# Computed volume per atom, width of the top valence band and shortest interatomic distance of crystals with the rock-salt structure

8 crystals with the rock-salt structure, each with its volume per atom, width of the top valence band and shortest interatomic distance. The numbers come from my PBE calculations in the unnamed plane-wave code.

```
crystal  volume per atom (Å³)  top valence band width (eV)  shortest distance (Å)
RbCl                    37.56                         0.29                  3.349
NaI                     34.78                         0.89                  3.264
NaBr                    27.49                         0.79                  3.018
LiI                     27.26                         1.27                  3.010
CaSe                    26.44                         1.62                  2.979
NaCl                    23.09                         0.71                  2.848
CaO                     14.09                         1.16                  2.415
BeS                     12.40                         3.96                  2.315
```

The volume per atom is largest for RbCl, with 37.56 Å³, and smallest for BeS, with 12.40 Å³. Every crystal holds the same rank in shortest interatomic distance as in volume per atom. The volume per atom increases steadily along NaCl 23.09 Å³, NaBr 27.49 Å³, NaI 34.78 Å³, where only one element changes, down its group. Volumes from PBE tend to be a little too large. The densities are therefore slightly too low.